**Longitudinal speed of sound, band gap and Young's modulus across crystals that contain barium**

Here are calculated longitudinal speed of sound, band gap and Young's modulus for 10 crystals that contain barium. The calculations were done with PBEsol in the unnamed plane-wave code.

```
crystal                     longitudinal speed of sound (km/s)  band gap (eV)  Young's modulus (GPa)
Ba2TiSnO6 (Fm-3m)                                        6.715            3.0                  257.3
Ba2ZrTiSe6 (Fm-3m)                                       4.354            0.0                   77.5
BaTiO3 (cubic perovskite)                                7.367            1.8                  287.9
BaTiSe3 (cubic perovskite)                               4.337            0.0                   76.3
Ba2NbGaO6 (P4/mmm)                                       6.568            0.6                  246.6
BaSnO3 (cubic perovskite)                                6.235            0.9                  239.2
Ba2CeRuO6 (Fm-3m)                                        5.853            0.0                  167.1
BaTiS3 (cubic perovskite)                                5.618            0.0                  106.1
Ba2ZrTiS6 (Fm-3m)                                        5.526            0.0                  103.5
BaSO4 (Cmcm)                                             4.291            5.7                   46.1
```

The highest Young's modulus in the table belongs to BaTiO3 (287.9 GPa), the lowest to BaSO4 (46.1 GPa). Sorted by longitudinal speed of sound, the crystals fall in exactly the same order as sorted by Young's modulus.

In the series BaTiO3 287.9 GPa, BaTiS3 106.1 GPa, BaTiSe3 76.3 GPa, only one element changes, moving down its group, and the Young's modulus goes down every time. Averaged over the 6 crystals that contain oxygen, the Young's modulus is 207.4 GPa, against 90.8 GPa for the rest.

With PBEsol, the calculated band gaps usually come out smaller than the measured values. Keep in mind that some of these crystals exist only on paper. Whether all of them can be made is not something these calculations show.